The minimum direct gap and effective electron mass of 10 crystals of space group R3 are listed below. They were computed with CP2K, using PBE. The mean atomic mass in the table was not calculated. It is taken from the formula.

| crystal | mean atomic mass (u) | minimum direct gap (eV) | electron mass (mₑ) |
|---|---|---|---|
| CaSc2ZrO6 | 31.72 | 4.357 | 2.6 |
| Sc3GaO6 | 30.06 | 4.333 | 1.7 |
| K6TaNbSe8 | 71.26 | 1.839 | 1.1 |
| Mg2ZrHfS6 | 51.07 | 1.989 | 1.0 |
| LiTa2AgO6 | 57.27 | 2.413 | 0.9 |
| Li2ZrTeO6 | 32.87 | 3.085 | 0.8 |
| MgZr2ZnO6 | 36.81 | 4.223 | 0.6 |
| Sr2CaGa3Si3H3 | 42.65 | 0.985 | 0.3 |
| HfCd2SnO6 | 61.80 | 1.810 | 0.3 |
| GaIn2BiSe6 | 98.22 | 0.918 | 0.2 |

Most crystals with a higher mean atomic mass have a smaller minimum direct gap. The rule is not strict. K6TaNbSe8 does not fit the pattern when set beside Sr2CaGa3Si3H3. Its mean atomic mass is higher (71.26 u against 42.65 u). Its minimum direct gap is larger (1.839 eV against 0.985 eV). The mean minimum direct gap is 3.370 eV for the 6 crystals that contain oxygen. It is 1.433 eV for the remaining crystals. The minimum direct gap of CaSc2ZrO6 is 4.357 eV, the largest in the table. The minimum direct gap of GaIn2BiSe6 is 0.918 eV, the smallest.